This table holds calculated minimum direct gap, electron affinity, surface energy and ionisation energy for 12 films with (001) faces. The calculations were done in VASP 6.6.1 at the PBEsol level.

| crystal | crystal structure | film | minimum direct gap (eV) | electron affinity (eV) | surface energy (J/m²) | ionisation energy (eV) |
|---|---|---|---|---|---|---|
| YN(001) | rock salt | 9.7 Å | 0.149 | 3.1 | 1.127 | 3.22 |
| Rb2CaH4(001) | I4/mmm | 7.3 Å | 2.949 | 1.0 | 0.142 | 3.94 |
| NaH(001) | rock salt | 7.2 Å | 4.282 | 0.9 | 0.235 | 4.11 |
| LaLuO3(001) | Pnma | 11.6 Å | 3.106 | 1.9 | 1.211 | 4.93 |
| TaInSe2S2(001) | P2_1/c | 6.3 Å | 1.004 | 4.9 | 0.306 | 5.70 |
| ZrO2(001) | I4_1/amd | 8.0 Å | 3.386 | 2.7 | 1.213 | 6.00 |
| SnO2(001) | rutile | 4.8 Å | 0.773 | 5.8 | 2.154 | 6.25 |
| Al2Ga2GeO8(001) | C2/m | 22.9 Å | 1.487 | 5.3 | 1.554 | 6.76 |
| TaAlO4(001) | C2/m | 6.1 Å | 4.342 | 2.5 | 0.875 | 6.88 |
| NbGaO4(001) | P2/c | 9.9 Å | 2.567 | 4.4 | 1.309 | 6.96 |
| BaCl2(001) | Pnma | 4.7 Å | 5.869 | 2.0 | 0.186 | 7.76 |
| LiAgF4(001) | P2_1/c | 12.1 Å | 0.573 | 7.9 | 0.191 | 8.43 |

On the whole, a larger electron affinity goes together with a smaller minimum direct gap in this table. Compare Al2Ga2GeO8(001) with YN(001). The electron affinity of Al2Ga2GeO8(001) is larger (5.3 eV against 3.1 eV), while its minimum direct gap is larger (1.487 eV against 0.149 eV), contrary to the tendency. The largest minimum direct gap in the table belongs to BaCl2(001), at 5.869 eV. The smallest belongs to YN(001), at 0.149 eV.